Calculated band gaps for 8 crystals that contain bismuth are tabulated here. Method: PBE0@PBE, program: GPAW. The crystal structures had been relaxed with PBE+D3(BJ) before these calculations. The atomic mass column is taken from the formula and was not calculated.

| crystal | structure | mean atomic mass (u) | band gap (eV) |
|---|---|---|---|
| Bi3SbTe5Se | Cm | 146.6 | 0.88 |
| BiSI | Pnma | 122.6 | 3.09 |
| Bi2SeS2 | Pm | 112.2 | 1.52 |
| InBiSe3 | R3m | 112.1 | 1.33 |
| BiSCl | Pnma | 92.2 | 3.09 |
| BiClO | Pnma | 86.8 | 4.74 |
| AgBiH4O4 | P2/m | 38.5 | 3.49 |
| BiPF10 | P-1 | 35.8 | 4.80 |

The band gap is largest for BiPF10 and smallest for Bi3SbTe5Se, at 4.80 eV and 0.88 eV. Where the mean atomic mass is higher, the band gap is smaller in most cases. The comparison between BiSI and InBiSe3 breaks the pattern. The mean atomic mass is 122.6 u for BiSI and 112.1 u for InBiSe3, but the band gap of BiSI, 3.09 eV, is larger than the 1.33 eV found for InBiSe3. The mean band gap is 1.24 eV among the 3 crystals that contain selenium and 3.84 eV among the rest.